# Band gap and ionisation energy of films that contain gallium

We ran LDA calculations in GPAW for 11 films that contain gallium. The table shows the resulting band gap and ionisation energy. The relaxed structures come from r2SCAN.

```
crystal            crystal structure    film  band gap (eV)  ionisation energy (eV)
AlGaInP3(010)                     Cm   3.9 Å            2.0                    5.89
AlGa2As3(100)                   Imm2  10.0 Å            0.8                    5.27
GaIn2SbAs2(010)                 Imm2   6.4 Å            0.3                    4.69
GaAlN2(11-20)                   P3m1   7.9 Å            2.1                    5.97
AlGa2InP4(010)                    Cm   9.8 Å            1.5                    5.63
MgScGa(110)             half-Heusler   9.0 Å            0.2                    4.04
AlGa2B3N6(010)                    Cm   4.3 Å            0.6                    5.21
Ga2Te5(100)                     I4/m  11.8 Å            0.9                    5.61
GaAlAs2(100)                  Pmn2_1   8.1 Å            1.1                    5.38
AlGaSbAs(11-20)                  R3m   6.3 Å            0.2                    5.06
AlGa2SbAs2(11-20)               P3m1   4.1 Å            1.5                    5.44
```

For the 8 crystals that contain aluminium, the band gap averages 1.2 eV. The remaining crystals average 0.5 eV. A higher ionisation energy tends to go with a larger band gap. Ga2Te5(100) and GaAlAs2(100) break the trend. With 5.61 eV, the ionisation energy of Ga2Te5(100) is higher than the 5.38 eV of GaAlAs2(100). The band gap of Ga2Te5(100) is smaller, though: 0.9 eV against 1.1 eV.